We compute the gap between filled and empty levels, defect formation energy and maximum shift of a host atom of 8 point defects in crystals that contain tellurium with PBEsol, using VASP 6.6.1, and collect the results in the table below.

```
crystal,crystal structure,defect,gap between filled and empty levels (eV),defect formation energy (eV),max. shift of a host atom (Å)
ScBiTe2Se,–,"Se-on-Te antisite (next to 2 Bi and 1 Sc), sheet, cell of 20 atoms",0.700,-0.431,0.087
TiRuTe,half-Heusler,"Ti vacancy, cell of 23 atoms",0.000,3.463,0.047
Cd3HgTe4,Pm,"Cd-on-Hg antisite, cell of 32 atoms",0.347,-0.500,0.008
HgTe,wurtzite,"Hg vacancy, cell of 35 atoms",0.000,1.443,0.319
BiSb3Te5Se,–,"Bi-on-Te antisite (site 3 of 5), sheet, cell of 20 atoms",0.000,1.263,0.056
BiSbTe2Se,Cm,"Te vacancy (site 3 of 4), cell of 29 atoms",0.218,1.364,0.327
Cd3Te2Se,Pm,"Te-on-Se antisite (site 2 of 2), cell of 24 atoms",0.475,0.371,0.130
Sc2Ni2SnTe,R3m,"Sn-on-Te antisite, cell of 24 atoms",0.000,0.747,0.055
```

We split the table into the 4 crystals that contain selenium and the others. Their mean gap between filled and empty levels is 0.348 eV and 0.087 eV, respectively. A higher defect formation energy mostly goes with a smaller gap between filled and empty levels in this set. One exception is the Te vacancy in BiSbTe2Se: its defect formation energy is higher than that of the Sn-on-Te antisite in Sc2Ni2SnTe (1.364 eV against 0.747 eV), yet its gap between filled and empty levels is larger (0.218 eV against 0.000 eV).

We consider only neutral defects, and their energies use the pure elements as reference for added or removed atoms.